# Crystals that contain zinc: densities of states near the Fermi level

Using the unnamed code at the r2SCAN level, we obtained the densities of states near the Fermi level of 7 crystals that contain zinc, as listed below. All calculations were performed on structures relaxed beforehand with PBE. Mean atomic masses were taken from the formulas and are not results of the calculations.

| crystal | structure | DOS within 0.2 eV of the Fermi level (states/eV per atom) | mean atomic mass (u) |
|---|---|---|---|
| Cs2ZnMoF6 | Fm-3m | 0.767 | 54.1 |
| Zn2Co6BN | P4/mmm | 0.498 | 50.9 |
| Zn2Cu3O5 | R-3m | 0.434 | 40.1 |
| Na2Zn | I4/mcm | 0.407 | 37.1 |
| ZnCu2PbS4 | I-4 | 0.309 | 66.0 |
| Zn2Cu5 | R-3m | 0.276 | 64.1 |
| ZnGeP2 | R3m | 0.091 | 50.0 |

Within this set, the mean atomic mass shows no evident dependence on the density of states near the Fermi level. Of all entries, Cs2ZnMoF6 has the highest density of states near the Fermi level (0.767 states/eV per atom) and ZnGeP2 the lowest (0.091 states/eV per atom).